Consider the following 12 crystals that contain indium. Their elastic constant C44 and mean nearest-neighbour distance were calculated using UPET 0.3.1 at the PET-MAD-S 1.6 level, and the results are given in the table. The mean atomic mass is not a result of the calculations. It follows directly from the chemical formula.

```
crystal       structure  mean atomic mass (u)  C44 (GPa)  mean nearest-neighbour distance (Å)
InAu3Sn4          P-3m1                 147.6         11                                2.853
InPb2            I4/mmm                 176.4          9                                3.401
Ga5InN6          P4/mmm                  45.6        185                                2.071
Lu6ZnInC2        P4/mmm                 125.4         64                                2.543
AlInSe3             R32                  75.7         23                                2.599
Al2Ga3InP3N3       P31m                  42.7         52                                2.074
AlGa3In2N6         P3m1                  45.8         69                                1.959
GaInO3               R3                  46.5         52                                1.998
Ga2InBi2P         I-4m2                 117.2         30                                2.630
AlIn4As5            R3m                  86.1         24                                2.581
Ga2InN3            P3m1                  49.4         67                                1.970
AlInAs2             R3m                  72.9         28                                2.500
```

Crystals with a larger mean nearest-neighbour distance tend, on the whole, to have a lower elastic constant C44. Compare Ga5InN6 with Ga2InN3: Ga5InN6 has the larger mean nearest-neighbour distance, 2.071 Å as against 1.970 Å, and yet its elastic constant C44 (185 GPa) is higher than that of Ga2InN3 (67 GPa).

It should be borne in mind that such calculations cannot tell us whether every one of these crystals can be made. Some exist only on paper.